**Entropy at 298 K, heat capacity at 300 K and Young's modulus of crystals that contain sulfur**

The table below gives the entropy at 298 K, heat capacity at 300 K and Young's modulus of 11 crystals that contain sulfur. All values come from PET-OMAD-S calculations carried out in UPET 0.3.1.

| crystal | entropy at 298 K (J/(K·mol of atoms)) | isobaric heat capacity at 300 K (J/(K·mol of atoms)) | Young's modulus (GPa) |
|---|---|---|---|
| Sr4Se3S (Pm-3m) | 39.58 | 24.7 | 71.5 |
| ZrS (WC type) | 24.02 | 22.3 | 232.3 |
| Ca2SeS (P4/mmm) | 31.97 | 24.0 | 88.7 |
| Mg4Se3S (Pm-3m) | 32.02 | 24.0 | 108.7 |
| Na3LuY2S6 (C2/m) | 32.27 | 23.8 | 67.0 |
| Li8Se3S (Pm-3m) | 24.24 | 22.4 | 62.0 |
| OsAsS (P2_1/c) | 24.54 | 22.1 | 272.9 |
| IrSbS (P2_13) | 28.57 | 22.8 | 218.3 |
| Ca4Se3S (Pm-3m) | 33.69 | 24.2 | 84.5 |
| Mg2HgS3 (P3m1) | 32.50 | 22.5 | 44.0 |
| Sc4SN3 (Pm-3m) | 18.95 | 20.8 | 318.6 |

Sr4Se3S shows the highest heat capacity at 300 K in the table (24.7 J/(K·mol of atoms)), while Sc4SN3 shows the lowest (20.8 J/(K·mol of atoms)). Crystals with a higher heat capacity at 300 K mostly have a higher entropy at 298 K as well. Ca2SeS and Mg2HgS3 depart from the trend. With a heat capacity at 300 K of 24.0 J/(K·mol of atoms), Ca2SeS exceeds Mg2HgS3 (22.5 J/(K·mol of atoms)), yet the entropy at 298 K of Ca2SeS, 31.97 J/(K·mol of atoms), is lower than that of Mg2HgS3, 32.50 J/(K·mol of atoms).